**Results for point defects in crystals that contain platinum: substitution energy and distance to the site's neighbours**

This table covers 13 point defects in crystals that contain platinum. Their substitution energy and distance to the site's neighbours come from rev-vdW-DF2 calculations run in VASP 6.6.1.

```
crystal      crystal structure                      defect  substitution energy (eV)  mean distance to neighbours (Å)
TiPtTe2Se2               P-3m1  Bi-doped, cell of 24 atoms                       2.0                             2.97
PtMoTeSe3                 P3m1  Bi-doped, cell of 24 atoms                       1.0                             2.88
PtSnSe4                  P-3m1  Sb-doped, cell of 24 atoms                       0.6                             2.80
Pt3Te2Se4                 P3m1  In-doped, cell of 36 atoms                      -0.3                             2.76
TaPtSe4                  P-3m1   I-doped, cell of 24 atoms                       0.6                             2.75
ZrPt2Se6                 P-3m1  Ta-doped, cell of 36 atoms                       2.0                             2.63
Pt3TeSe5                  P31m  Ga-doped, cell of 27 atoms                       0.1                             2.62
PtSn2Se2S4               P-3m1   P-doped, cell of 36 atoms                       1.7                             2.60
HfPt2SnSe8                P2/m  Fe-doped, cell of 24 atoms                       0.4                             2.49
Pt3Se5S                   P3m1  Cr-doped, cell of 36 atoms                      -0.4                             2.49
TiPtSe2S2                P-3m1   P-doped, cell of 24 atoms                       1.6                             2.48
PdPtSe4                 P2_1/c   P-doped, cell of 24 atoms                      -0.2                             2.37
Pt3Te2Se2S2               P3m1   N-doped, cell of 36 atoms                       3.3                             2.22
```

Bi-doped TiPtTe2Se2 has the largest distance to the site's neighbours, 2.97 Å, while N-doped Pt3Te2Se2S2 has the smallest, 2.22 Å. In this table, the substitution energy and the distance to the site's neighbours show no clear relation. Split by whether they contain sulfur, the crystals differ in mean distance to the site's neighbours: 2.45 Å for those 4, 2.70 Å for the others.